## Computed change in volume per atom and distance to the site's neighbours for point defects in crystals that contain sulfur

Below are 11 point defects in crystals that contain sulfur with their change in volume per atom and distance to the site's neighbours, each calculated with MACE-MPA-0 using MACE.

```
crystal    crystal structure                                            defect  change in volume (%)  mean distance to neighbours (Å)
CaS                rock salt                                          12.5% Bi                   6.9                           3.0214
CdS                 wurtzite                                          12.5% Br                   3.2                           2.8675
HgS              zinc blende                        Pb-doped, cell of 32 atoms                   1.8                           2.8106
In2S3                   R-3c                        Pb-doped, cell of 30 atoms                   1.7                           2.8224
Zn2CdSeS2               P3m1                        Au-doped, cell of 24 atoms                   1.4                           2.5739
Ca2ZrHfS6                 R3                        As-doped, cell of 30 atoms                   0.9                           2.8482
NbPbS2              P6_3/mmc                                          6.25% Se                   0.8                           2.6118
Pb2TeS                  R-3m  25% Se, −1.5% biaxial strain in the (0001) plane                   0.7                           3.0844
In2CuPS2               I-4m2                                            10% As                   0.6                           2.4978
Al2CdS4               spinel                        In-doped, cell of 28 atoms                   0.1                           2.4890
MgZn5S6                   Cm                        Ga-doped, cell of 36 atoms                  -0.5                           2.3255
```

No crystal here exceeds Pb2TeS with 25% Se in distance to the site's neighbours (3.0844 Å), and none falls below Ga-doped MgZn5S6 (2.3255 Å). Crystals with a larger change in volume per atom tend to have a larger distance to the site's neighbours as well, though not in every case. Against the trend, the distance to the site's neighbours of Pb-doped HgS is smaller than that of Pb2TeS with 25% Se, 2.8106 Å against 3.0844 Å, although its change in volume per atom is larger, 1.8 % against 0.7 %.